The table below lists the density and volume per atom of 15 crystals of space group P3m1, calculated with CHGNet 0.3.0 in the chgnet package. Unlike the other columns, the mean atomic mass is not computed but simply read off from the formula.

<table>
<tr><th>crystal</th><th>mean atomic mass (u)</th><th>density (g/cm³)</th><th>volume per atom (Å³)</th></tr>
<tr><td>TiHgSbN</td><td>96.1</td><td>6.62</td><td>24.095</td></tr>
<tr><td>NbCrW2N4</td><td>71.1</td><td>11.70</td><td>10.089</td></tr>
<tr><td>MgCd</td><td>68.4</td><td>5.08</td><td>22.361</td></tr>
<tr><td>Zr3TaAl2C2</td><td>66.6</td><td>6.70</td><td>16.512</td></tr>
<tr><td>LaCeO3</td><td>65.4</td><td>6.77</td><td>16.047</td></tr>
<tr><td>Si6Ge9Sn</td><td>58.8</td><td>4.22</td><td>23.118</td></tr>
<tr><td>Si2Sn</td><td>58.3</td><td>3.84</td><td>25.233</td></tr>
<tr><td>HfTiNb2C2N2</td><td>58.0</td><td>8.68</td><td>11.095</td></tr>
<tr><td>Ga3AsP2</td><td>57.7</td><td>4.44</td><td>21.592</td></tr>
<tr><td>GaBAs2</td><td>57.6</td><td>5.28</td><td>18.104</td></tr>
<tr><td>MgCdS2</td><td>50.2</td><td>3.37</td><td>24.738</td></tr>
<tr><td>MgZn4Cd3O8</td><td>46.9</td><td>5.53</td><td>14.087</td></tr>
<tr><td>Ga2PN</td><td>46.1</td><td>4.72</td><td>16.206</td></tr>
<tr><td>Si5Ge3</td><td>44.8</td><td>3.44</td><td>21.640</td></tr>
<tr><td>Ga3AlN4</td><td>36.5</td><td>5.30</td><td>11.432</td></tr>
</table>

Si2Sn has the largest volume per atom in the table, at 25.233 Å³, and NbCrW2N4 the smallest, at 10.089 Å³. As a rule, the volume per atom goes down as the density goes up, though not in every case.

TiHgSbN does not fit this tendency. Its density is higher than that of Ga2PN (6.62 g/cm³ against 4.72 g/cm³), yet its volume per atom is larger (24.095 Å³ against 16.206 Å³). Why is TiHgSbN denser than Ga2PN when its atoms have more room? Its average atomic mass is higher, 96.1 u against 46.1 u. Density equals mean atomic mass divided by volume per atom, so the heavier atoms are enough to give TiHgSbN the higher value.